Here are 7 crystals that contain nitrogen, each with its shear modulus, heat capacity at 300 K, mean nearest-neighbour distance and Grüneisen parameter. The numbers come from calculations with PET-OMAD-S, run in UPET 0.3.1.

```
crystal	shear modulus (GPa)	isobaric heat capacity at 300 K (J/(K·mol of atoms))	mean nearest-neighbour distance (Å)	Grüneisen parameter at 300 K
Ca2BrN (R-3m)	39	23.04	2.5884	1.5
InBPN (R3m)	64	17.72	1.8080	0.8
InAlN2 (I-42d)	74	17.71	1.9663	0.6
Sc6In2CN (Fm-3m)	83	21.93	2.4099	1.2
GaAlN2 (P-4m2)	107	16.73	1.9092	0.8
Ga3BN4 (P-43m)	126	16.23	1.7459	0.8
Ta2MoN3 (P-6m2)	183	19.59	2.1948	1.7
```

At the top of the mean nearest-neighbour distance scale sits Ca2BrN, with 2.5884 Å. At the bottom sits Ga3BN4, with 1.7459 Å. As a rule, the mean nearest-neighbour distance is larger where the heat capacity at 300 K is higher. Compare InBPN with InAlN2. The heat capacity at 300 K is 17.72 J/(K·mol of atoms) for InBPN and 17.71 J/(K·mol of atoms) for InAlN2. The mean nearest-neighbour distance is 1.8080 Å for InBPN and 1.9663 Å for InAlN2. So InBPN has the higher heat capacity at 300 K but the smaller mean nearest-neighbour distance.